### Crystals that contain selenium: mean nearest-neighbour distance and minimum optical phonon frequency

The table lists the mean nearest-neighbour distance and minimum optical phonon frequency of 18 crystals that contain selenium, calculated with PET-OMAD-S in UPET 0.3.1.

| crystal | structure | mean nearest-neighbour distance (Å) | min. optical phonon at Γ (cm⁻¹) |
|---|---|---|---|
| BiSbTe2Se | Imm2 | 3.01 | -41.69 |
| Sn6SeS5 | P-3m1 | 2.88 | 31.22 |
| Tl2SnSe3 | P-1 | 2.73 | 16.56 |
| Mg3Sn3SeS5 | P3m1 | 2.71 | 42.11 |
| ScSbSe3 | R3m | 2.67 | 56.76 |
| LiCuAg2Se2 | P-6m2 | 2.66 | -73.93 |
| Mg5Te3Se2 | R3m | 2.66 | 22.64 |
| Mg7HgTe2Se6 | Amm2 | 2.60 | 21.54 |
| Na3AsSe4 | I-43m | 2.59 | 60.56 |
| MgHg3Se2S2 | Cm | 2.52 | 19.06 |
| MgHg2SeS2 | I-4m2 | 2.52 | 20.66 |
| Ti3P2Se3 | P-62m | 2.51 | -51.22 |
| Sc2SeS2 | I-4m2 | 2.50 | 29.04 |
| ZnHgSe2 | Pmn2_1 | 2.49 | 20.32 |
| Zn3BeCd3Se7 | R3m | 2.44 | 23.51 |
| CaMgW2Se8 | I-4 | 2.42 | 16.65 |
| PdSeS | Pca2_1 | 2.27 | 28.10 |
| LiBSe2 | P3m1 | 2.10 | 89.38 |

Sorting by mean nearest-neighbour distance leaves the minimum optical phonon frequency without a recognizable pattern. A similar mean nearest-neighbour distance does not imply a similar minimum optical phonon frequency: MgHg3Se2S2 has 2.52 Å and 19.06 cm⁻¹, Ti3P2Se3 has 2.51 Å and -51.22 cm⁻¹. Phonon frequencies listed as negative are imaginary. Where they occur, the structure is not stable as given.